## Data set on crystals that contain germanium, with effective hole mass and band gap

PBE calculations in GPAW gave the effective hole mass and band gap listed here for 6 crystals that contain germanium. The mean atomic mass was derived from the formula alone.

```json
[
  {"crystal": "SiGe", "structure": "R-3m", "hole mass (mₑ)": 0.09, "band gap (eV)": 0.398, "mean atomic mass (u)": 50.36},
  {"crystal": "Si7Ge", "structure": "P-43m", "hole mass (mₑ)": 0.20, "band gap (eV)": 0.420, "mean atomic mass (u)": 33.65},
  {"crystal": "MoGePbO6", "structure": "P312", "hole mass (mₑ)": 0.64, "band gap (eV)": 0.696, "mean atomic mass (u)": 52.42},
  {"crystal": "SiGeSn4O8", "structure": "P3m1", "hole mass (mₑ)": 0.97, "band gap (eV)": 1.369, "mean atomic mass (u)": 50.25},
  {"crystal": "Si2GeSnO8", "structure": "Amm2", "hole mass (mₑ)": 1.49, "band gap (eV)": 1.818, "mean atomic mass (u)": 31.29},
  {"crystal": "SiGeSN2", "structure": "Cm", "hole mass (mₑ)": 1.54, "band gap (eV)": 2.867, "mean atomic mass (u)": 32.16}
]
```

The band gap ranged from 0.398 eV for SiGe to 2.867 eV for SiGeSN2. Ranking the crystals by band gap and by effective hole mass gave the same sequence in every place.